### A table of elastic constant C11, volume per atom and density for crystals of two elements

Each row is one of 10 crystals of two elements, and the columns give its elastic constant C11, volume per atom and density as calculated with MEAM using LAMMPS 22 Jul 2025.

| crystal | C11 (GPa) | volume per atom (Å³) | density (g/cm³) |
|---|---|---|---|
| Li7Mg (Im-3m) | 9.64 | 20.70 | 0.731 |
| AlNi (R-3m) | 190.57 | 12.85 | 5.537 |
| Co3Pd2 (R-3m) | 339.20 | 12.74 | 10.157 |
| Ni3Pd2 (I4/mmm) | 317.18 | 12.58 | 10.268 |
| Ni2Pd (CdI2 type) | 308.59 | 12.48 | 9.926 |
| Ni2Pd (I4/mmm) | 309.90 | 12.37 | 10.016 |
| Co7Pt (Fm-3m) | 305.72 | 12.09 | 10.431 |
| NiCu4 (R-3m) | 253.52 | 11.61 | 8.950 |
| FeNi3 (Cu3Au type) | 287.12 | 11.22 | 8.580 |
| MnCo7 (P4/mmm) | 216.63 | 11.12 | 8.730 |

Compare the density and elastic constant C11 columns: a higher density tends to go with a higher elastic constant C11. Not every pair follows this. For Co7Pt and Co3Pd2 the density is 10.431 g/cm³ and 10.157 g/cm³, and the elastic constant C11 is 305.72 GPa and 339.20 GPa, so Co7Pt has the higher density but the lower elastic constant C11. Averaged over the 4 crystals that contain palladium, the elastic constant C11 is 318.72 GPa. The remaining crystals average 210.53 GPa. The highest elastic constant C11 in the table belongs to Co3Pd2 (339.20 GPa), the lowest to Li7Mg (9.64 GPa).